The table covers 8 crystals of space group R-3m. Their basal-plane product of resistivity and mean free path, entropy at 298 K and Drude plasma energy were not measured but calculated, using PBEsol as implemented in VASP.

| crystal | basal-plane product of resistivity and mean free path (×10⁻¹⁶ Ω m²) | entropy at 298 K (J/(K·mol of atoms)) | Drude plasma energy (eV) |
|---|---|---|---|
| CaGe2 | 61.9 | 34 | 2.255 |
| Al2SbP | 9.7 | 32 | 6.683 |
| AlCu | 6.6 | 30 | 8.339 |
| NiCu | 5.7 | 29 | 5.435 |
| Al2PN | 11.2 | 20 | 5.772 |
| HfTaC2 | 10.4 | 20 | 6.291 |
| ZrTaC2 | 10.8 | 18 | 6.079 |
| CoPtO2 | 13.3 | 17 | 4.522 |

No clear connection between the entropy at 298 K and the basal-plane product of resistivity and mean free path appeared in these data. CaGe2 came out with the highest entropy at 298 K (34 J/(K·mol of atoms)), while CoPtO2 had the lowest (17 J/(K·mol of atoms)).